### Computed ionisation energy and mean nearest-neighbour distance across films that contain niobium

The table below lists ionisation energy and mean nearest-neighbour distance for 10 films that contain niobium. All values were calculated with PBEsol in VASP 6.6.1.

```
crystal           crystal structure    film  ionisation energy (eV)  mean nearest-neighbour distance (Å)
LaNbSi2O8(100)                I-4m2  10.3 Å                   6.969                                 1.73
NbVO5(010)                       Cm   7.4 Å                   6.962                                 1.74
Nb2O5(010)                     Pmmn  12.9 Å                   5.803                                 1.86
ScNbO4(001)                    P2/c   5.1 Å                   6.891                                 1.89
NaNbO3(10-11)                   R-3   4.4 Å                   6.516                                 1.93
YNbO4(001)                     P2/c  10.5 Å                   7.217                                 1.94
NbGaO4(010)                    Cmmm  13.4 Å                   7.237                                 1.94
Li2NbBiO6(11-20)                R-3  10.4 Å                   7.176                                 1.95
LaNbO4(001)                  I4_1/a  11.5 Å                   6.901                                 1.95
NbN(110)                     I4_1md   5.1 Å                   3.049                                 2.11
```

In this table, the ionisation energy and the mean nearest-neighbour distance show no clear relation. In this set, the mean nearest-neighbour distance spans 1.73 Å (LaNbSi2O8(100)) to 2.11 Å (NbN(110)).